# Computed values of density, maximum atomic spin moment and volume per atom for crystals that contain iron

The table below lists the density, maximum atomic spin moment and volume per atom of 16 crystals that contain iron, all of which were calculated with PBEsol in VASP 6.6.1.

\begin{tabular}{lrrr}
\hline
crystal & density (g/cm³) & max. spin moment of an atom (μB) & volume per atom (Å³) \\
\hline
FeCl3 (ReO3 type) & 2.640 & 3.53 & 25.501 \\
Sr2FeCuO6 (Fm-3m) & 5.846 & 2.38 & 11.095 \\
FeSiGe (Fmmm) & 6.728 & 1.11 & 12.881 \\
LaIn2Fe (Cmmm) & 7.387 & 2.10 & 23.849 \\
TiFeRuBiO6 (R3) & 7.434 & 3.62 & 11.387 \\
Fe5CuSe6 (P-3m1) & 7.749 & 2.04 & 14.582 \\
Fe13Co3 (P4/mmm) & 8.544 & 2.44 & 10.966 \\
Fe2CoPdB2 (Cm) & 8.728 & 2.16 & 9.471 \\
FeCo (P4/nmm) & 8.825 & 2.36 & 10.798 \\
Fe3Co5 (Pm) & 8.916 & 2.59 & 10.760 \\
Fe2Sn (Cmmm) & 9.141 & 1.75 & 13.951 \\
FeMoBiP (P3m1) & 10.050 & 1.30 & 16.182 \\
MnFeCo3Pd3 (P2/m) & 10.054 & 3.36 & 12.529 \\
Fe5Co3NiPt (P4mm) & 10.297 & 2.73 & 11.446 \\
Fe4Ni5Pt (P2/m) & 10.453 & 2.72 & 11.309 \\
FePtB (Ima2) & 13.730 & 2.23 & 10.552 \\
\hline
\end{tabular}

The two ends of the range of maximum atomic spin moment are TiFeRuBiO6, with the largest maximum atomic spin moment of 3.62 μB, and FeSiGe, with the smallest maximum atomic spin moment of 1.11 μB. The volume per atom does not follow the maximum atomic spin moment in any obvious pattern across this set of crystals.